Table of volume per atom and minimum direct gap for crystals of three elements

The table lists volume per atom and minimum direct gap for 13 crystals of three elements, calculated with optB88-vdW in VASP 6.6.1.

\begin{tabular}{lrrr}
\hline
crystal & structure & volume per atom (Å³) & minimum direct gap (eV) \\
\hline
Cd4TeSe3 & P-43m & 31.0 & 0.3 \\
Ga2TeSe & R3m & 28.3 & 0.3 \\
Sr2AuAs & Heusler & 27.5 & 0.8 \\
Al2BP3 & Imm2 & 17.5 & 1.3 \\
MgCdTe2 & P-4m2 & 34.9 & 1.3 \\
AgNO2 & Imm2 & 13.4 & 1.6 \\
WSeS & P6\_3mc & 19.7 & 1.6 \\
ScTlS2 & P6\_3/mmc & 23.2 & 1.6 \\
Ga2CdO4 & spinel & 11.8 & 1.8 \\
Y2AlN3 & P6\_3mc & 15.7 & 2.4 \\
PbTiO3 & P4mm & 13.0 & 2.4 \\
CaTiO3 & R3c & 11.5 & 2.9 \\
LaLuF6 & P2/m & 15.6 & 6.4 \\
\hline
\end{tabular}

Crystals with a larger volume per atom tend to have a smaller minimum direct gap. Against the trend, LaLuF6, although its volume per atom (15.6 Å³) is larger than that of Ga2CdO4 (11.8 Å³), has a minimum direct gap of 6.4 eV, which is larger than the 1.8 eV of Ga2CdO4.